**Maximum gap near the Fermi level and substitution energy of selected cadmium-doped crystals that contain fluorine**

Using VASP 6.6.1 at the PBE level, the maximum gap near the Fermi level and substitution energy were obtained for 7 cadmium-doped crystals that contain fluorine. They are listed below.

| crystal | crystal structure | defect | max. gap near the Fermi level (eV) | substitution energy (eV) |
|---|---|---|---|---|
| KZnF3 | cubic perovskite | Cd-doped, cell of 40 atoms | 3.501 | 0.72 |
| LiAgF2 | I-42d | Cd-doped, cell of 32 atoms | 1.015 | 2.89 |
| NaF | rock salt | Cd-doped, cell of 32 atoms | 4.114 | 3.73 |
| InF3 | R-3c | Cd-doped, cell of 32 atoms | 3.620 | 4.26 |
| GaF3 | R-3c | Cd-doped, cell of 32 atoms | 4.082 | 4.75 |
| RbAlF4 | P4/mbm | Cd-doped, cell of 24 atoms | 5.690 | 8.45 |
| AlF3 | Cmcm | Cd-doped, cell of 24 atoms | 6.374 | 9.06 |

At 9.06 eV, the substitution energy of Cd-doped AlF3 is the highest in the table. That of Cd-doped KZnF3, 0.72 eV, is the lowest. There is a general tendency for the substitution energy to increase with the maximum gap near the Fermi level. Cd-doped KZnF3 and Cd-doped LiAgF2 go against this: Cd-doped KZnF3 has the larger maximum gap near the Fermi level (3.501 eV against 1.015 eV), yet its substitution energy is lower (0.72 eV against 2.89 eV).

The defects are neutral, and their energies are for atoms exchanged with the pure elements.